## Crystals of space group Fm-3m: heat capacity at 300 K, Debye temperature and entropy at 298 K

We calculated the heat capacity at 300 K, Debye temperature and entropy at 298 K of 16 crystals of space group Fm-3m with PET-OMAD-S in UPET 0.3.1, and the table summarizes the results.

\begin{tabular}{lrrr}
\hline
crystal & isobaric heat capacity at 300 K (J/(K·mol of atoms)) & elastic Debye temperature (K) & entropy at 298 K (J/(K·mol of atoms)) \\
\hline
Ba2RuH6 & 13.4 & 275 & 17 \\
Ba2TiNbO6 & 20.7 & 559 & 21 \\
VCr3 & 22.4 & 459 & 23 \\
VMo3 & 23.1 & 401 & 27 \\
VW3 & 23.5 & 331 & 31 \\
Cs2NaScF6 & 23.8 & 279 & 32 \\
W3Mo & 23.8 & 342 & 33 \\
NbW3 & 23.8 & 322 & 33 \\
NbVIr6 & 24.2 & 445 & 33 \\
Cs2NaInF6 & 23.8 & 259 & 34 \\
TaV3 & 24.0 & 146 & 34 \\
Cu6AuPt & 24.6 & 304 & 35 \\
Cs2NaYF6 & 24.0 & 260 & 36 \\
Sr6SnPbO2 & 24.4 & 282 & 40 \\
ZnPt6Sn & 25.0 & 264 & 41 \\
Ba3Sr & 24.9 & 103 & 63 \\
\hline
\end{tabular}

Of all the crystals listed, Ba3Sr has the highest entropy at 298 K, at 63 J/(K·mol of atoms). The lowest value belongs to Ba2RuH6, at 17 J/(K·mol of atoms). Crystals with a higher entropy at 298 K mostly have a higher heat capacity at 300 K as well, though this is a tendency and not a strict rule. Cs2NaInF6 and NbVIr6 go against this trend. Cs2NaInF6 has the higher entropy at 298 K of the two (34 J/(K·mol of atoms) against 33 J/(K·mol of atoms)), yet its heat capacity at 300 K (23.8 J/(K·mol of atoms)) is lower than that of NbVIr6 (24.2 J/(K·mol of atoms)). The series VCr3 23 J/(K·mol of atoms), VMo3 27 J/(K·mol of atoms), VW3 31 J/(K·mol of atoms) replaces one element by the next one down its group each time. The entropy at 298 K goes up at each step.